The table lists the elastic constant C12, elastic constant C33, density and elastic constant C13 of 9 crystals that contain silicon. We calculate all values with PET-OMat-S in UPET.

| crystal | structure | C12 (GPa) | C33 (GPa) | density (g/cm³) | C13 (GPa) |
|---|---|---|---|---|---|
| Pt8Si3Ge | I4/mmm | 106.3 | 231.09 | 14.8 | 157 |
| Ta3Si5 | P4/mmm | 254.6 | 236.86 | 9.3 | 128 |
| NiRu3Si4 | R3 | 158.1 | 349.59 | 7.7 | 126 |
| GaAu6Si2 | P-62m | 119.7 | 136.28 | 14.0 | 105 |
| Mn2AuSi | P4/mmm | 80.5 | 120.01 | 10.3 | 102 |
| Zr3SiC4 | P6_3mc | 172.9 | 261.56 | 5.1 | 95 |
| Si11GeC2 | R3m | 50.7 | 227.04 | 2.7 | 52 |
| YMg3Si2 | P6/mmm | 34.9 | 128.31 | 2.9 | 42 |
| La2FeRuSi2 | P-4m2 | 56.4 | 60.16 | 6.4 | 31 |

Ta3Si5 has the highest elastic constant C12 in the table (254.6 GPa), and YMg3Si2 has the lowest elastic constant C12 (34.9 GPa). The elastic constant C33 and the elastic constant C12 mostly rise together: a higher elastic constant C33 usually comes with a higher elastic constant C12. The trend breaks for NiRu3Si4 and Ta3Si5. Although the elastic constant C33 of NiRu3Si4 is higher (349.59 GPa, compared with 236.86 GPa for Ta3Si5), the elastic constant C12 of NiRu3Si4 is lower (158.1 GPa, compared with 254.6 GPa). The same happens with Si11GeC2 and Mn2AuSi. Si11GeC2 has the higher elastic constant C33, at 227.04 GPa compared with 120.01 GPa for Mn2AuSi, but its elastic constant C12 is lower, at 50.7 GPa against 80.5 GPa.